### Calculated distance to the site's neighbours and change in volume per atom for point defects in crystals that contain silver

For 9 point defects in crystals that contain silver, the table gives distance to the site's neighbours and change in volume per atom. Everything in it was computed with PBEsol in GPAW.

```
crystal	crystal structure	defect	mean distance to neighbours (Å)	change in volume (%)
InAgO2	R-3m	14.3% Mg	2.11	-2.5
Ag5Pb2O6	P-31m	25% In	2.18	-2.2
AgGaS2	I-42d	25% Pt	2.37	-1.9
AlAgAs2P2	C2	Se-doped, cell of 24 atoms	2.64	0.2
Ag2Pt3	C2/m	25% Cd	2.82	1.1
Li2Ag3Au3	P-6m2	16.7% Ga	2.84	0.4
GaAgTe2	I-42d	Sn-doped, cell of 32 atoms	2.87	2.2
LiAg3I4	P-43m	Cd-doped, cell of 32 atoms	3.00	2.0
Ag	fcc	12.5% Ba	3.02	17.3
```

As a rule, a larger distance to the site's neighbours goes along with a larger change in volume per atom in this table, though it doesn't hold for every pair. It doesn't hold for Li2Ag3Au3 with 16.7% Ga and Ag2Pt3 with 25% Cd. With 2.84 Å against 2.82 Å, Li2Ag3Au3 with 16.7% Ga has the larger distance to the site's neighbours of the two, yet its change in volume per atom (0.4 %) is smaller than that of Ag2Pt3 with 25% Cd (1.1 %).